### Notes on crystals of four elements: band gap, volume per atom, density and effective hole mass

We consider 19 crystals of four elements. Their band gap, volume per atom, density and effective hole mass were computed in VASP at the r2SCAN level and are listed below.

```
crystal,band gap (eV),volume per atom (Å³),density (g/cm³),hole mass (mₑ)
K2NbAgS4 (Fddd),2.44,27.92,3.027,1.4
ScGa2InS6 (P-3m1),0.42,20.93,3.900,0.2
CaAg2SiS4 (I222),0.91,21.22,4.032,0.4
LaScAl2O6 (P-3m1),4.03,11.84,4.680,1.7
SrTiAl2O6 (R32),2.14,10.07,4.707,1.3
Zn2AlPN4 (I-4),3.49,10.36,4.905,1.2
Cd2Sn2AsP3 (C2),0.56,26.19,4.993,0.1
La2Sc2N3F3 (Pm),1.80,15.21,5.097,1.4
ScAg2SbS4 (P2/m),0.54,20.33,5.215,0.2
TiSiGe2O8 (Pmmn),2.18,9.23,5.233,1.5
Cd5TeSe3S (Pm),0.69,29.37,5.420,0.3
YSc2InN4 (C2/m),1.33,12.58,5.771,0.6
CdPbSeS (P6_3mc),1.42,28.85,6.197,1.1
Sc4GaIn3N8 (Pm),1.52,11.69,6.267,0.5
HfSiGe2O8 (C2/m),3.13,9.64,6.888,1.6
LuZrNO2 (Pmma),1.44,13.83,7.495,0.5
Hf2SiGeO8 (Cmmm),2.25,10.48,7.736,1.7
Pb4TeSeS2 (P2/m),0.50,29.33,7.780,0.1
Al2AgAuO4 (C2/m),1.31,11.07,7.931,0.5
```

On the whole, the effective hole mass is larger where the band gap is larger. This is a tendency, not a law. Zn2AlPN4 is an exception. Its band gap is larger than that of TiSiGe2O8 (3.49 eV against 2.18 eV). Yet its effective hole mass, 1.2 mₑ, is smaller than that of TiSiGe2O8, 1.5 mₑ. The same holds for Cd2Sn2AsP3 and ScGa2InS6. The band gap of Cd2Sn2AsP3 is 0.56 eV, and that of ScGa2InS6 is 0.42 eV. Thus Cd2Sn2AsP3 has the larger band gap. Its effective hole mass of 0.1 mₑ is nevertheless smaller than the 0.2 mₑ of ScGa2InS6.